For 10 point defects in crystals that contain aluminium, the outward shift of the neighbours, maximum shift of a host atom, defect formation energy and gap between filled and empty levels were calculated with VASP 6.6.1 at the r2SCAN level and are given in the table.

```
crystal      crystal structure                                               defect  mean outward shift of neighbours (Å)  max. shift of a host atom (Å)  defect formation energy (eV)  gap between filled and empty levels (eV)
Al2In2P3N                 P3m1     N-on-P antisite (next to 4 Al), cell of 32 atoms                                −0.316                          0.369                         0.154                                       0.0
AlIn5N6                   P3m1    Al-on-In antisite (site 4 of 5), cell of 36 atoms                                −0.217                          0.242                        −2.897                                       0.3
Al3Sb2As                  Imm2                  As-on-Sb antisite, cell of 30 atoms                                −0.149                          0.155                        −0.616                                       1.4
ScAlGa3InN6                 R3  N vacancy (next to 3 Ga and 1 In), cell of 23 atoms                                −0.057                          0.324                         3.241                                       0.0
AlInSbP                   Pmm2                  In-on-Sb antisite, cell of 32 atoms                                −0.027                          0.411                         1.623                                       0.1
NbAlO4                P2_12_12  O vacancy (next to 1 Al and 2 Nb), cell of 23 atoms                                −0.001                          0.212                         6.687                                       0.4
AlGa2InSb4                 R3m    Al-on-Ga antisite (site 1 of 2), cell of 32 atoms                                 0.008                          0.010                        −0.055                                       0.3
Al3GaO6                     R3                         Ga vacancy, cell of 39 atoms                                 0.130                          0.267                         9.379                                       0.2
Al8SbAs7                    Pm    Sb-on-As antisite (site 6 of 7), cell of 32 atoms                                 0.142                          0.157                         1.017                                       1.6
Al2InN3                 Cmc2_1    In-on-Al antisite (site 1 of 2), cell of 24 atoms                                 0.184                          0.228                         3.524                                       1.9
```

Of all crystals in the table, the In-on-Sb antisite in AlInSbP has the largest maximum shift of a host atom, at 0.411 Å. The Al-on-Ga antisite in AlGa2InSb4 has the smallest, at 0.010 Å. A larger gap between filled and empty levels usually goes together with a smaller maximum shift of a host atom in this table. The trend is broken by the In-on-Al antisite in Al2InN3 and the Al-on-Ga antisite in AlGa2InSb4. With 1.9 eV, the In-on-Al antisite in Al2InN3 has a larger gap between filled and empty levels than the Al-on-Ga antisite in AlGa2InSb4 with 0.3 eV, but the maximum shift of a host atom of the In-on-Al antisite in Al2InN3 (0.228 Å) is larger than that of the Al-on-Ga antisite in AlGa2InSb4 (0.010 Å).

Here the defects carry no charge, and the energies are calculated for atoms exchanged with the pure elements.